For 12 crystals of space group Immm that contain oxygen, the effective hole mass, minimum direct gap and formation energy given below were calculated with PBEsol using GPAW 26.7.0.

```
crystal	hole mass (mₑ)	minimum direct gap (eV)	formation energy (eV/atom)
Hf3TiO8	2.0	2.63	-3.381
Zr2HfSiO8	1.7	2.50	-3.193
Hf3SnO8	1.8	2.68	-3.052
HfTi2SiO8	1.8	1.90	-3.033
HfSi3O8	1.6	3.53	-2.760
TiSi3O8	1.4	1.75	-2.751
Hf2GeSnO8	1.7	1.94	-2.594
Si3SnO8	1.3	3.55	-2.375
Mg4CdO5	1.8	2.78	-2.373
Mg2CdO3	1.2	2.51	-2.131
SiGe2SnO8	1.3	1.93	-1.938
GeSn3O8	1.4	0.97	-1.735
```

The formation energy does not follow the minimum direct gap in any clear way here. Si3SnO8 has the largest minimum direct gap in the table, 3.55 eV, and GeSn3O8 the smallest, 0.97 eV.